## Table of ionisation energy, mean nearest-neighbour distance, electron affinity and surface energy for films with (11-20) faces

The following table contains the ionisation energy, mean nearest-neighbour distance, electron affinity and surface energy of 19 films with (11-20) faces. These values were obtained by calculation with PBE, run in VASP.

```
crystal	crystal structure	film	ionisation energy (eV)	mean nearest-neighbour distance (Å)	electron affinity (eV)	surface energy (J/m²)
Hg2TeSe(11-20)	R3m	4.6 Å	5.24	2.679	4.1	0.07
Ga2In3As3P2(11-20)	R3m	6.3 Å	5.10	2.494	4.5	0.52
NaSbSeS(11-20)	R3m	8.1 Å	4.50	2.586	3.0	0.19
Sr2SO(11-20)	R-3m	5.9 Å	3.83	2.591	2.4	0.80
Ga2SbP(11-20)	P3m1	8.3 Å	4.94	2.435	3.9	0.34
GaInSbP(11-20)	P3m1	4.3 Å	5.23	2.462	3.8	0.19
HfTiSi2C4(11-20)	P3m1	6.5 Å	3.88	1.894	3.1	1.50
ZnS(11-20)	R3m	3.8 Å	6.20	2.264	3.2	0.30
KScTeS(11-20)	R3m	4.1 Å	5.03	2.733	2.9	0.22
In2PN(11-20)	P3m1	3.9 Å	5.32	2.177	3.8	0.35
La2ScAlO6(11-20)	R-3	11.2 Å	5.87	2.019	2.1	0.99
BN(11-20)	wurtzite	8.9 Å	6.63	1.513	2.8	2.18
GaAuTeS(11-20)	R3m	4.3 Å	5.54	2.395	3.7	0.03
SnPb4Se5(11-20)	R-3m	8.7 Å	4.60	2.861	3.6	0.24
MgZn3SeS3(11-20)	R3m	3.9 Å	6.22	2.300	3.2	0.31
Cs2O(11-20)	R-3m	4.3 Å	2.09	2.668	1.4	0.08
MgZn2SeS2(11-20)	P3m1	4.0 Å	6.13	2.329	3.4	0.28
Pb3TeSeS(11-20)	P3m1	4.4 Å	4.83	2.826	3.3	0.17
AlBN2(11-20)	R3m	8.6 Å	5.03	1.598	2.6	1.13
```

- The mean nearest-neighbour distance ranged from 1.513 Å for BN(11-20) to 2.861 Å for SnPb4Se5(11-20).
- On the whole, where the mean nearest-neighbour distance was larger, the surface energy was lower.
- Compared with GaAuTeS(11-20), SnPb4Se5(11-20) had a larger mean nearest-neighbour distance, 2.861 Å against 2.395 Å, and yet a higher surface energy, 0.24 J/m² against 0.03 J/m², contrary to the tendency.